We calculated the densities of states near the Fermi level of 18 crystals of space group P-6m2 with SCAN, using GPAW 26.7.0. The table shows the results. Before these calculations, the structures were relaxed with a different method, PBE. The mean atomic mass is taken from the formula, so it is not an output of the calculations.

| crystal | DOS within 0.2 eV of the Fermi level (states/eV per atom) | mean atomic mass (u) |
|---|---|---|
| Cd3Si3B2C2 | 0.227 | 46.71 |
| TaNbC2 | 0.804 | 74.47 |
| V2SeS | 0.465 | 53.23 |
| Fe2PI | 1.177 | 67.39 |
| MgSi3 | 0.376 | 27.14 |
| MgCd3 | 0.337 | 90.38 |
| Na2ZrWS4 | 0.584 | 56.16 |
| LiInPCl | 0.751 | 47.05 |
| InAgPCl | 0.473 | 72.28 |
| Cd3Pb3B2C2 | 0.400 | 100.45 |
| In6CS | 0.538 | 91.62 |
| Mn3GaFe3Bi | 0.673 | 76.38 |
| In2Cu2AgAu | 0.223 | 110.26 |
| Ba6NaSc | 1.853 | 111.49 |
| KBa6Sc | 1.843 | 113.50 |
| Nb2SeS | 0.689 | 74.21 |
| Co2PI | 0.654 | 68.94 |
| In6GeS | 0.402 | 99.20 |

- Ba6NaSc has the highest density of states near the Fermi level in the table, 1.853 states/eV per atom, and In2Cu2AgAu has the lowest, 0.223 states/eV per atom.
- No clear connection between the density of states near the Fermi level and the mean atomic mass can be seen in this table.
- For the 3 crystals that contain cadmium, the mean density of states near the Fermi level comes to 0.321 states/eV per atom. The remaining crystals have a mean of 0.767 states/eV per atom.